## Table of density and mean nearest-neighbour distance for crystals of space group Pmc2_1

HSE06 calculations in the unnamed plane-wave code give the density and mean nearest-neighbour distance shown below for 13 crystals of space group Pmc2_1. Mean atomic masses come directly from the formulas, not from the calculations.

| crystal | density (g/cm³) | mean nearest-neighbour distance (Å) | mean atomic mass (u) |
|---|---|---|---|
| NiPdGe2 | 8.837 | 2.40 | 78 |
| PdPtSi2 | 10.048 | 2.42 | 89 |
| Cs2Sn2Br5Cl | 4.121 | 3.03 | 94 |
| HfTiO4 | 4.359 | 1.89 | 48 |
| NiIrGe2 | 11.483 | 2.38 | 99 |
| Al4RuOs | 8.000 | 2.56 | 67 |
| CoNiGe2 | 8.449 | 2.31 | 66 |
| CoPtSi2 | 9.903 | 2.27 | 78 |
| Zn2SO | 4.781 | 2.08 | 45 |
| NiPtSi2 | 9.652 | 2.31 | 77 |
| PdIrGe2 | 11.751 | 2.46 | 111 |
| NiPtGe2 | 11.268 | 2.39 | 100 |
| NiIrSi2 | 9.825 | 2.32 | 77 |

The density spans from 4.121 g/cm³ for Cs2Sn2Br5Cl to 11.751 g/cm³ for PdIrGe2. Broadly, a crystal with a higher mean atomic mass also has a higher density. An exception: Cs2Sn2Br5Cl has the higher mean atomic mass (94 u against 77 u for NiPtSi2) but a lower density (4.121 g/cm³ against 9.652 g/cm³). Although the atoms of Cs2Sn2Br5Cl are heavier, Cs2Sn2Br5Cl is the less dense of the two. Its volume per atom, 37.8 Å³, exceeds that of NiPtSi2, 13.3 Å³, and this accounts for the difference.